Calculated effective hole mass and effective electron mass of crystals of three elements

For 12 crystals of three elements, the effective hole mass and effective electron mass were calculated with PBEsol, using SIESTA. The results are given in the table below.

```
crystal	structure	hole mass (mₑ)	electron mass (mₑ)
B5As4P	R3m	0.239	0.31
GaAlP2	P3m1	0.313	0.28
HgPb3Te4	R3m	0.405	0.43
Ca3Te2Se	P-6m2	0.421	0.50
Sc5In2N7	Immm	0.454	0.32
Hf5GeN8	R-3m	0.603	0.26
ScInO3	R3m	0.665	0.28
LaLuO3	Pnma	1.068	1.68
RbICl2	R-3m	1.216	1.02
ZrTiO4	I4_1md	2.058	1.07
LaN3O6	R3m	2.691	3.11
KScF4	I-4m2	3.711	2.62
```

The effective electron mass ranges from 0.26 mₑ for Hf5GeN8 to 3.11 mₑ for LaN3O6. In most cases, a larger effective electron mass goes together with a larger effective hole mass. One exception: HgPb3Te4 has a larger effective electron mass than ScInO3 (0.43 mₑ against 0.28 mₑ), while the effective hole mass of HgPb3Te4 is smaller (0.405 mₑ against 0.665 mₑ). B5As4P and Hf5GeN8 likewise go against the tendency. With an effective electron mass of 0.31 mₑ, B5As4P is above Hf5GeN8 at 0.26 mₑ. Even so, the effective hole mass of B5As4P is smaller: 0.239 mₑ against 0.603 mₑ.